**Computed volume per atom and density for crystals of space group Cm that contain oxygen**

The volume per atom and density shown here for 11 crystals of space group Cm that contain oxygen come from PET-MAD-S 1.6+D3(BJ) calculations run in UPET. Unlike the other columns, the mean atomic mass is simply worked out from each formula.

```
crystal,volume per atom (Å³),density (g/cm³),mean atomic mass (u)
In2SiGeO7,12.347,5.4,40.21
NbVO5,13.025,4.1,31.98
TaNbAl2O8,11.808,5.3,37.98
AlGa3O6,10.096,5.5,33.21
Mg3Zn5O8,11.668,4.7,32.99
SiGeN2O,12.582,3.8,28.95
ZnCdO2,13.695,6.4,52.45
MgZnO2,11.677,4.3,30.42
WMoO4,11.553,8.2,57.30
Cu5Ag3O4,14.118,6.9,58.78
W3MoS6O2,16.646,7.2,72.65
```

The highest density in the table belongs to WMoO4, at 8.2 g/cm³, and the lowest density belongs to SiGeN2O, at 3.8 g/cm³. In most cases, the crystals with a higher mean atomic mass also show a higher density. Not every pair fits. The mean atomic mass of In2SiGeO7 is higher than that of AlGa3O6 (40.21 u against 33.21 u), and still the density of In2SiGeO7 is lower (5.4 g/cm³ against 5.5 g/cm³).